## Surface energy and mean nearest-neighbour distance of films with (010) faces that contain tellurium

Using SevenNet-0 as implemented in SevenNet 0.13.0, we obtain the surface energy and mean nearest-neighbour distance of 11 films with (010) faces that contain tellurium, shown in the table.

```
crystal          crystal structure   film  surface energy (J/m²)  mean nearest-neighbour distance (Å)
Te(010)                      Pm-3m  9.1 Å                   0.09                               3.0279
Pb5Te3Se2(010)                C2/m  6.3 Å                   0.09                               2.9789
InTe(010)                     C2/m  8.9 Å                  -0.03                               2.9307
Ge2Sb2Te5(010)                  Cm  9.0 Å                   0.09                               2.8241
GeSn2Te2Se(010)             P2_1/m  8.7 Å                   0.13                               2.8035
Cd5Te4Se(010)                  R3m  4.6 Å                   0.13                               2.7282
Zn5HgTe6(010)                   Cm  6.5 Å                   0.22                               2.6419
Zn2CrTe3(010)                 Imm2  6.6 Å                   0.15                               2.6376
Ge6TeSe5(010)                   Cm  5.9 Å                   0.26                               2.5106
FeTe2(010)                    Pnnm  9.4 Å                   0.57                               2.4858
GaInTeS2(010)                 Imm2  7.5 Å                   0.28                               2.4392
```

- The surface energy and the mean nearest-neighbour distance run in opposite directions, with a higher surface energy generally going with a smaller mean nearest-neighbour distance.
- Compared with InTe(010), Te(010) has a higher surface energy (0.09 J/m² against -0.03 J/m²) but a larger mean nearest-neighbour distance (3.0279 Å against 2.9307 Å), contrary to the trend.
- Of all crystals listed, Te(010) shows the largest mean nearest-neighbour distance, at 3.0279 Å, while GaInTeS2(010) shows the smallest, at 2.4392 Å.